### Mean nearest-neighbour distance and formation energy for crystals that contain tin

For 11 crystals that contain tin we calculated the mean nearest-neighbour distance and formation energy with PET-OMAD-S in UPET 0.3.1. The values are set out in the following table. The mean atomic mass column comes from the formula alone and involves no calculation. The calculations do not indicate which of these crystals can be made. Some have so far been described only on paper.

```
crystal	mean atomic mass (u)	mean nearest-neighbour distance (Å)	formation energy (eV/atom)
CsRbSnI4Br2 (I-4m2)	112	3.032	-1.1487
MgCu2SnS4 (I-4)	50	2.318	-0.6318
Sc6InSnB2 (Fm-3m)	52	2.499	-0.5365
CsSn (Cmcm)	126	3.366	-0.2531
Cu2AgSn (Cmcm)	88	2.690	0.0186
Si2Ge4SnPb (I-4)	84	2.475	0.1041
Si4Ge2SnC3 (Cm)	41	2.012	0.2367
Si3Sn (I-42d)	51	2.549	0.2516
Si5Ge3SnC3 (P3m1)	43	2.068	0.3403
Si5Ge4Sn3C4 (P3m1)	52	2.162	0.4578
Ge3Sn5C2 (I-4m2)	84	2.431	0.4804
```

The mean nearest-neighbour distance ranges from 2.012 Å for Si4Ge2SnC3 to 3.366 Å for CsSn. A larger mean nearest-neighbour distance tends to go with a higher mean atomic mass, although not in every case. This does not hold for every pair. Si3Sn has the larger mean nearest-neighbour distance (2.549 Å against 2.431 Å for Ge3Sn5C2), yet its mean atomic mass is lower: 51 u against 84 u.